Consider the following 15 crystals of space group P3m1. Their Debye temperature and maximum zone-centre phonon frequency without LO shift were calculated using UPET 0.3.1 at the PET-OMat-S+D3(BJ) level, and the results are given in the table.

```
crystal     elastic Debye temperature (K)  max. phonon at Γ, no LO shift (cm⁻¹)
GaAlN2                             741.60                                705.84
YScInN3                            567.82                                592.61
MgZnSe2                            246.28                                297.21
MgZn2Cd3S6                         260.27                                386.04
ZnCdSe2                            209.60                                209.86
GaInN2                             477.25                                640.65
Ga2InSb3                           215.85                                212.23
GaInP2                             336.24                                366.49
Zn2CdTeSe2                         205.51                                216.33
Al2GaSbAs2                         317.04                                368.49
BeCd2Te2Se                         183.92                                517.52
Ga2AsP                             358.56                                347.14
Zn3Cd3Te5S                         186.08                                277.01
Al2GaIn3P6                         358.93                                450.82
In2AsP                             255.41                                319.61
```

No crystal in the table exceeds the maximum zone-centre phonon frequency without LO shift of GaAlN2, which is 705.84 cm⁻¹, and none falls below that of ZnCdSe2, which is 209.86 cm⁻¹. The Debye temperature and the maximum zone-centre phonon frequency without LO shift broadly rise together: the crystals with a higher Debye temperature are, for the most part, those with a higher maximum zone-centre phonon frequency without LO shift. This does not hold for every pair. Although the Debye temperature of In2AsP (255.41 K) is higher than that of BeCd2Te2Se (183.92 K), the maximum zone-centre phonon frequency without LO shift of In2AsP is lower: 319.61 cm⁻¹ against 517.52 cm⁻¹. Compare BeCd2Te2Se and Zn3Cd3Te5S. Their Debye temperatures are nearly equal (183.92 K and 186.08 K), whereas the maximum zone-centre phonon frequency without LO shift is 517.52 cm⁻¹ for the one and 277.01 cm⁻¹ for the other.